Computed density, maximum zone-centre phonon frequency without LO shift and mean nearest-neighbour distance across crystals of three elements

For 6 crystals of three elements, density, maximum zone-centre phonon frequency without LO shift and mean nearest-neighbour distance were calculated with SevenNet at the SevenNet-l3i5 level, and the results are collected below.

```
crystal   structure  density (g/cm³)  max. phonon at Γ, no LO shift (cm⁻¹)  mean nearest-neighbour distance (Å)
TaNbMo2        P2/m             11.4                                   222                                 2.77
Cd2SnO4        Pbam              7.3                                   562                                 2.16
ZnSnO2         P3m1              5.6                                   515                                 2.08
HfVO4         I-4m2              6.3                                   610                                 1.99
Mg3Al2O6        R3m              3.1                                   703                                 1.94
WMoO6          Pmm2              5.4                                   925                                 1.85
```

In general, the mean nearest-neighbour distance is larger where the density is higher, with some exceptions. For HfVO4 and ZnSnO2, things go the other way: HfVO4 leads in density with 6.3 g/cm³ against 5.6 g/cm³, but its mean nearest-neighbour distance is smaller, at 1.99 Å compared with 2.08 Å. For density, the range runs from 3.1 g/cm³ for Mg3Al2O6 up to 11.4 g/cm³ for TaNbMo2.